## Crystals of space group Im-3m: calculated bulk modulus and linear thermal expansion coefficient at 300 K

The following table summarizes the bulk modulus and linear thermal expansion coefficient at 300 K of 10 crystals of space group Im-3m, as calculated with UPET 0.3.1 at the PET-OMAD-S level.

<table>
<tr><th>crystal</th><th>bulk modulus (GPa)</th><th>linear thermal expansion at 300 K (×10⁻⁶/K)</th></tr>
<tr><td>ScZr3Ru4</td><td>174.2</td><td>7.5</td></tr>
<tr><td>ScTi3Ru4</td><td>190.0</td><td>8.0</td></tr>
<tr><td>Al4CoRu3</td><td>200.3</td><td>8.5</td></tr>
<tr><td>Al4Co3Ru</td><td>186.2</td><td>9.0</td></tr>
<tr><td>Sc3TiRu4</td><td>155.5</td><td>9.1</td></tr>
<tr><td>Al4NiRh3</td><td>183.1</td><td>10.5</td></tr>
<tr><td>Al4Ni3Rh</td><td>165.8</td><td>12.8</td></tr>
<tr><td>Al4Ni3Pt</td><td>164.6</td><td>13.5</td></tr>
<tr><td>YSc3Ag4</td><td>80.0</td><td>16.0</td></tr>
<tr><td>Mg3CdAg4</td><td>72.9</td><td>23.0</td></tr>
</table>

Among the crystals considered, Al4CoRu3 has the highest bulk modulus, at 200.3 GPa, while the lowest bulk modulus, 72.9 GPa, is obtained for Mg3CdAg4. Crystals with a higher bulk modulus tend to have a smaller linear thermal expansion coefficient at 300 K.

Contrary to this tendency, Al4CoRu3 has a higher bulk modulus than ScZr3Ru4 (200.3 GPa against 174.2 GPa), while its linear thermal expansion coefficient at 300 K is larger (8.5 ×10⁻⁶/K against 7.5 ×10⁻⁶/K). Another deviation is observed for Al4Ni3Rh, whose bulk modulus is higher than that of Sc3TiRu4 (165.8 GPa versus 155.5 GPa). Nevertheless, the linear thermal expansion coefficient at 300 K obtained for Al4Ni3Rh, 12.8 ×10⁻⁶/K, is larger than the 9.1 ×10⁻⁶/K found for Sc3TiRu4. The 5 crystals that contain ruthenium have a mean bulk modulus of 181.2 GPa, compared with 133.3 GPa for the others.